**Table of densities for crystals that contain tantalum**

For 19 crystals that contain tantalum, the densities were calculated with LDA using VASP, and the results are collected below. Mean atomic masses follow directly from the formulas and are not calculation results.

\begin{tabular}{lrr}
\hline
crystal & density (g/cm³) & mean atomic mass (u) \\
\hline
Ta5Nb (Cmmm) & 15.98 & 166.28 \\
Hf3Ta2Ga3 (P6\_3/mcm) & 13.16 & 138.32 \\
Ta2Si (I4/mcm) & 13.84 & 129.99 \\
TiTa5Al2C4 (P3m1) & 11.40 & 87.89 \\
Ta2NbN3 (P-6) & 12.40 & 82.80 \\
TaWS4 (P-6m2) & 7.66 & 82.17 \\
TaNb3Co8 (P-4m2) & 10.82 & 77.59 \\
TaNbN2 (P2/m) & 12.09 & 75.47 \\
TaAl2Ni (I-4m2) & 8.67 & 73.40 \\
TaAlCo6 (P4/mmm) & 10.75 & 70.19 \\
TaAgO3 (cubic perovskite) & 9.23 & 67.36 \\
TaNbSi4 (Pmma) & 7.33 & 64.37 \\
TaCrC2 (P-6) & 10.50 & 64.24 \\
LuYTa2O8 (C2) & 8.99 & 62.81 \\
TaNb5N6 (C2/m) & 9.64 & 60.79 \\
Na2Ta2S5O (I4/mmm) & 4.94 & 58.42 \\
NaSrTa2O6 (Cmmm) & 7.69 & 56.85 \\
Ta3VO10 (Pm) & 6.91 & 53.84 \\
Na3TaSb2O9 (P-3m1) & 5.93 & 42.50 \\
\hline
\end{tabular}

Ta5Nb has the highest density (15.98 g/cm³) and Na2Ta2S5O the lowest density (4.94 g/cm³). A higher density mostly goes with a higher mean atomic mass, though not in every case. Exceptions exist. One is TaCrC2, whose density of 10.50 g/cm³ is higher than the 7.66 g/cm³ of TaWS4, while its mean atomic mass of 64.24 u is lower than the 82.17 u of TaWS4. Density is mean atomic mass over volume per atom, so the heavier atoms of TaWS4 are more than offset by their larger volume per atom (17.8 Å³ against 10.2 Å³). For this reason TaWS4 is less dense than TaCrC2. A further departure occurs for TaNb5N6 and TaAl2Ni: although TaNb5N6 has a higher density (9.64 g/cm³ versus 8.67 g/cm³), its mean atomic mass (60.79 u) is lower than that of TaAl2Ni (73.40 u). The lower density of TaAl2Ni comes from the space its atoms occupy: 14.1 Å³ per atom, against 10.5 Å³ for TaNb5N6. This outweighs their greater mass. The mean density is 6.19 g/cm³ among the 3 crystals that contain sodium and 10.59 g/cm³ among the rest.